# Films with (100) faces: work function and density of states near the Fermi level

We calculated the work function and density of states near the Fermi level of 9 films with (100) faces with r2SCAN+SOC, using the unnamed code, and collect the values below. Structures used here come from earlier relaxations with PBE.

```
crystal          crystal structure                    film  work function (eV)  DOS within 0.2 eV of the Fermi level (states/eV per atom)
TiRuO4(100)                P-42_1m                   4.7 Å               6.416                                                        0.9
IrO2(100)                        –  11 Å, O at the surface               6.180                                                        0.6
Ir5S2O8(100)                     –  11 Å, S at the surface               5.538                                                        0.6
IrSi(100)                     Pnma                   8.4 Å               5.096                                                        0.6
Al4CuRu(100)                P4/nmm                  10.3 Å               4.412                                                        0.4
NbMo5(100)                       –  8 Å, Mo at the surface               3.949                                                        0.8
Ta4Nb3Mo11(100)                  –  8 Å, Ta at the surface               3.794                                                        0.9
HfNbO4(100)                   Pmmn                   3.6 Å               3.364                                                        0.2
Sr3Hg2(100)                 P4/mbm                   4.6 Å               2.781                                                        0.7
```

The work function spans from 2.781 eV for Sr3Hg2(100) to 6.416 eV for TiRuO4(100). Across the table, the work function and the density of states near the Fermi level vary without a clear connection. The 3 crystals that contain iridium have a mean work function of 5.605 eV, the others one of 4.119 eV.